## Volume per atom, density, minimum optical phonon frequency and maximum zone-centre phonon frequency without LO shift across a set of crystals of space group P6_3/mmc

The table gives calculated values of the volume per atom, density, minimum optical phonon frequency and maximum zone-centre phonon frequency without LO shift for 12 crystals of space group P6_3/mmc. The calculations were done in MACE with MACE-MPA-0.

```
crystal   volume per atom (Å³)  density (g/cm³)  min. optical phonon at Γ (cm⁻¹)  max. phonon at Γ, no LO shift (cm⁻¹)
Li3N                     8.562              1.7                           237.25                                595.70
CrBeN2                   7.276              5.1                           102.57                                715.91
Rh                      14.113             12.1                            94.00                                225.80
RbMgBO3                 12.050              3.9                            86.40                               1054.40
LaZnPd2                 20.870              8.3                            48.90                                164.65
ScInS3                  23.449              3.6                            40.49                                387.62
LaZnPt2                 19.351             12.8                            27.03                                219.67
GaAu2                   17.717             14.5                            21.00                                146.88
InPb2N                  24.422              9.2                            10.08                                172.34
InCoCu                  14.560              9.0                           -31.75                                217.65
YAlOs3Si                16.563             11.9                           -53.80                                359.21
MgAgBO3                 10.913              4.8                          -147.19                               1143.47
```

The volume per atom ranges from 7.276 Å³ for CrBeN2 up to 24.422 Å³ for InPb2N. Crystals with a larger volume per atom mostly have a lower maximum zone-centre phonon frequency without LO shift, although this is a tendency and not a strict rule. ScInS3 and InCoCu go against this tendency. ScInS3 has the larger volume per atom of the two (23.449 Å³ against 14.560 Å³), but its maximum zone-centre phonon frequency without LO shift (387.62 cm⁻¹) is higher than that of InCoCu (217.65 cm⁻¹). The mean volume per atom is 20.810 Å³ for the 3 crystals that contain indium and 14.157 Å³ for the others. Some of the phonon frequencies in the table are listed as negative numbers. These represent imaginary frequencies, and they show that the structure is not stable in the form given here.